We calculated the change in volume per atom and distance to the site's neighbours for 13 point defects in crystals that contain sulfur with MACE-MPA-0+D3(BJ) in MACE. The results are given in the table.

```
crystal,crystal structure,defect,change in volume (%),mean distance to neighbours (Å)
WS2,P6_3/mmc,25% Al,1.4,2.358
CuBS2,I-42d,"I-doped, cell of 32 atoms",3.6,2.396
Zn5HgSe3S3,P3m1,6.67% Al,-0.5,2.408
WSeS,R3m,"Cl-doped, cell of 36 atoms",0.5,2.477
GaInSeS,P-6m2,"Cl-doped, cell of 32 atoms",-0.6,2.519
HfSeS,P3m1,"11.1% Ga, +1% biaxial strain in the (0001) plane",-0.7,2.582
Mo4Te3Se2S3,P3m1,"Re-doped, cell of 36 atoms",-0.3,2.615
Sb2SeSI2,Pmn2_1,"Mg-doped, cell of 24 atoms",-1.1,2.616
Sb2S3,Pnma,"Sn-doped, cell of 40 atoms",-0.1,2.693
LiInS2,I-42d,6.25% Sb,1.9,2.714
ZrHfSnS6,P3m1,"La-doped, cell of 36 atoms",2.1,2.755
MoTeS,Cm,12.5% Bi,4.1,2.957
Bi2Sb2Te5S,Pm,"Cl-doped, cell of 40 atoms",0.9,2.999
```

Reading down the column, we found the largest change in volume per atom for MoTeS with 12.5% Bi (4.1 %) and the smallest change in volume per atom for Mg-doped Sb2SeSI2 (-1.1 %). Sorting the crystals by distance to the site's neighbours left their change in volume per atom values in no recognisable order.